**Crystals of space group Pnma that contain lead: lattice parameters a**

This table lists the lattice parameters a of 7 crystals of space group Pnma that contain lead. The values were calculated with r2SCAN in the unnamed code. The mean atomic mass is not a calculated result. It follows directly from the chemical formula.

| crystal | mean atomic mass (u) | a (Å) |
|---|---|---|
| CsPbBr3 | 116.0 | 9.851 |
| BaCaPb4 | 167.7 | 9.519 |
| PbCl2 | 92.7 | 7.672 |
| RbPbBr3 | 106.5 | 9.538 |
| PbF2 | 81.7 | 6.420 |
| CaPb2 | 151.5 | 9.193 |
| BaPb2 | 183.9 | 10.068 |

The largest lattice parameter a in the table belongs to BaPb2 (10.068 Å). The smallest lattice parameter a belongs to PbF2 (6.420 Å). The lattice parameter a and the mean atomic mass seem to rise together. There may be exceptions to this.

One exception can be seen when CsPbBr3 is compared with BaCaPb4. CsPbBr3 has the larger lattice parameter a, 9.851 Å against 9.519 Å. But its mean atomic mass is lower, 116.0 u against 167.7 u. A similar lattice parameter a does not mean a similar mean atomic mass. BaCaPb4 and RbPbBr3 show this with a lattice parameter a of 9.519 Å and 9.538 Å, but a mean atomic mass of 167.7 u and 106.5 u.